**Table of minimum direct gap and mean nearest-neighbour distance for crystals that contain arsenic**

We calculate the minimum direct gap and mean nearest-neighbour distance of 10 crystals that contain arsenic with PBEsol, using GPAW, and collect the results in the table below. These calculations do not tell us whether all of these crystals can be made. Some of them exist only on paper.

| crystal | structure | minimum direct gap (eV) | mean nearest-neighbour distance (Å) |
|---|---|---|---|
| AsF3 | Fm-3m | 2.7 | 2.32 |
| CaAsO3 | Fm-3m | 1.7 | 2.05 |
| LiBeAs | P4/nmm | 1.3 | 2.43 |
| ScAlAsP | Pmm2 | 1.3 | 2.45 |
| Al3In5AsP7 | Cm | 1.2 | 2.45 |
| PtAs2 | Pa-3 | 1.0 | 2.45 |
| Ga4As3P | Cm | 0.7 | 2.42 |
| Ba2PbAs2 | Cmc2_1 | 0.5 | 2.98 |
| Al5In3Sb4As2P2 | Cm | 0.5 | 2.52 |
| AlGaIn2SbAs3 | Pmm2 | 0.2 | 2.54 |

You can see a tendency for the mean nearest-neighbour distance to be smaller where the minimum direct gap is larger. Compare ScAlAsP and Ga4As3P: the minimum direct gap is 1.3 eV for ScAlAsP and 0.7 eV for Ga4As3P, while the mean nearest-neighbour distance is 2.45 Å and 2.42 Å. So ScAlAsP has the larger minimum direct gap but a larger mean nearest-neighbour distance. Ba2PbAs2 has the largest mean nearest-neighbour distance in the table, 2.98 Å, and CaAsO3 has the smallest, 2.05 Å.